For 9 crystals that contain silver, the volume per atom and net spin moment per atom were calculated with PBE+U in VASP 6.6.1 and collected in the table below. The mean atomic mass was worked out from the formula and was not part of the computed results.

```
crystal     structure  volume per atom (Å³)  net moment per atom (μB)  mean atomic mass (u)
Eu3MnAg5          R-3                  25.4                     0.000                116.69
V3AgO6             P2                  14.8                     0.400                 35.67
FeAg6O4        P6_3mc                  15.2                     0.000                 69.73
MnTlAgO3         Pnma                  17.8                     0.500                 69.20
FeAgGeO4       P6_222                  16.9                     0.238                 42.91
FeCu2AgF7        C2/c                  13.4                     0.000                 38.53
Mn9Ag2O19        C2/m                  11.6                     0.948                 33.81
V4Cr3AgO12         P1                  10.4                     0.750                 32.98
CaCrAg2F7        Ima2                  15.9                     0.273                 40.07
```

Where the mean atomic mass was higher, the volume per atom was mostly larger too. Not every pair followed it. FeAg6O4 had a higher mean atomic mass than FeAgGeO4 (69.73 u against 42.91 u), but a volume per atom of 15.2 Å³, which was smaller than the 16.9 Å³ of FeAgGeO4. The volume per atom was largest for Eu3MnAg5 and smallest for V4Cr3AgO12, with values of 25.4 Å³ and 10.4 Å³.